## Crystals of space group Imm2 and their density and volume per atom

For 8 crystals of space group Imm2, we calculated the density and volume per atom with PET-MAD-S 1.6, running UPET. Here is what came out. Unlike the other columns, the mean atomic mass comes straight from the formula rather than from the calculations.

\begin{tabular}{lrrr}
\hline
crystal & density (g/cm³) & mean atomic mass (u) & volume per atom (Å³) \\
\hline
SiSn3 & 5.10 & 96.1 & 31.262 \\
In2Se3 & 5.18 & 93.3 & 29.915 \\
AlGa2In2As5 & 5.12 & 77.1 & 25.003 \\
Al5AsP4 & 2.64 & 33.4 & 20.980 \\
AlGa2P2N & 4.02 & 40.4 & 16.689 \\
GaIn2N3 & 6.71 & 56.9 & 14.073 \\
AlIn2N3 & 6.05 & 49.8 & 13.651 \\
Si2C & 2.95 & 22.7 & 12.773 \\
\hline
\end{tabular}

None of the other crystals reaches the volume per atom of SiSn3, which is 31.262 Å³, and none goes below that of Si2C, which is 12.773 Å³. On the whole, the mean atomic mass follows the volume per atom upward, although some crystals may not fit the trend. The trend does not hold for Al5AsP4 compared with GaIn2N3. With 20.980 Å³ against 14.073 Å³, Al5AsP4 has the larger volume per atom, but its mean atomic mass of 33.4 u is lower than that of GaIn2N3, which is 56.9 u. Splitting the table, we find a mean volume per atom of 14.804 Å³ for the 3 crystals that contain nitrogen and 23.987 Å³ for the others.